**Computed lattice parameter a, longitudinal speed of sound, elastic constant C33 and maximum zone-centre phonon frequency without LO shift of crystals of space group P3_121**

This log entry collects the lattice parameter a, longitudinal speed of sound, elastic constant C33 and maximum zone-centre phonon frequency without LO shift of 6 crystals of space group P3_121, calculated at the MACE-MPA-0 level in MACE.

| crystal | a (Å) | longitudinal speed of sound (km/s) | C33 (GPa) | max. phonon at Γ, no LO shift (cm⁻¹) |
|---|---|---|---|---|
| CaLi2SiO4 | 5.027 | 7.49 | 196.86 | 943 |
| InNO4 | 4.486 | 5.78 | 192.89 | 954 |
| GeO2 | 5.109 | 4.34 | 102.57 | 851 |
| GaSbO4 | 5.259 | 3.06 | 63.14 | 792 |
| GaBiO4 | 5.252 | 2.31 | 51.80 | 657 |
| NiPO4 | 5.104 | 4.06 | 38.60 | 879 |

Range of elastic constant C33: from 38.60 GPa for NiPO4 up to 196.86 GPa for CaLi2SiO4. As a rule, though with exceptions, the longitudinal speed of sound is higher in crystals whose elastic constant C33 is higher. An exception is GaSbO4 against NiPO4. Its elastic constant C33 is higher (63.14 GPa against 38.60 GPa), yet its longitudinal speed of sound is lower (3.06 km/s against 4.06 km/s).